**Crystals of space group P-4m2 that contain nitrogen: elastic constant C33 and shear modulus**

Here we have 9 crystals of space group P-4m2 that contain nitrogen, and the table gives their elastic constant C33 and shear modulus as we calculate them with PET-MAD-S 1.6 in UPET.

| crystal | C33 (GPa) | shear modulus (GPa) |
|---|---|---|
| B2PN | 490.37 | 186.1 |
| GaAlN2 | 291.45 | 121.4 |
| InAlN2 | 247.40 | 89.9 |
| Ga2PN | 170.44 | 71.1 |
| Al2PN | 158.04 | 67.8 |
| Ba2Hf2H3N3 | 182.29 | 66.7 |
| Co2NCl | 243.21 | 32.0 |
| CsZrCuN2 | 93.96 | 26.3 |
| In2SbN | 92.08 | 19.1 |

B2PN has the highest elastic constant C33 in the table, 490.37 GPa, and In2SbN has the lowest, 92.08 GPa. The table shows a clear tendency. Crystals whose shear modulus is higher mostly have an elastic constant C33 that is higher too. One exception shows up with Ga2PN and Co2NCl: Ga2PN has the higher shear modulus (71.1 GPa against 32.0 GPa), and still its elastic constant C33 is lower, 170.44 GPa against 243.21 GPa. The elastic constant C33 changes direction along this series, where only one element moves down its group: B2PN 490.37 GPa, Al2PN 158.04 GPa, Ga2PN 170.44 GPa.